For each of 9 crystals that contain aluminium, the formation energy, bulk modulus, Poisson's ratio and shear modulus were calculated with WC using SIESTA 5.4.2 and are given in the table below.

| crystal | formation energy (eV/atom) | bulk modulus (GPa) | Poisson's ratio | shear modulus (GPa) |
|---|---|---|---|---|
| Al2In (CdI2 type) | 0.1408 | 58.0 | 0.4432 | 7 |
| Al3Ga (Cmmm) | 0.0120 | 75.5 | 0.3666 | 22 |
| AlCuSn (Ima2) | −0.0337 | 90.6 | 0.3332 | 34 |
| AlGaAg2Te4 (I-4) | −0.2003 | 52.4 | 0.3654 | 15 |
| Al2NiAg (R-3m) | −0.2439 | 128.6 | 0.3328 | 48 |
| ZnAlSbSe (R3m) | −0.3347 | 54.3 | 0.2952 | 26 |
| Al3InP4 (P-43m) | −0.4915 | 79.5 | 0.2788 | 41 |
| NbAlO4 (P2/c) | −2.9189 | 207.7 | 0.3036 | 94 |
| ScAlO3 (R-3) | −3.4065 | 207.6 | 0.2918 | 100 |

The formation energy ranges from −3.4065 eV/atom for ScAlO3 to 0.1408 eV/atom for Al2In. Crystals with a higher Poisson's ratio mostly have a higher formation energy as well. Compare AlGaAg2Te4 and AlCuSn. The Poisson's ratio is 0.3654 for AlGaAg2Te4 and 0.3332 for AlCuSn, and the formation energy is −0.2003 eV/atom for AlGaAg2Te4 and −0.0337 eV/atom for AlCuSn. The crystal with the higher Poisson's ratio thus has the lower formation energy, against the tendency. With a Poisson's ratio of 0.2952 for ZnAlSbSe and 0.2918 for ScAlO3, the two are almost equal in Poisson's ratio. Their formation energy, at −0.3347 eV/atom and −3.4065 eV/atom, is not.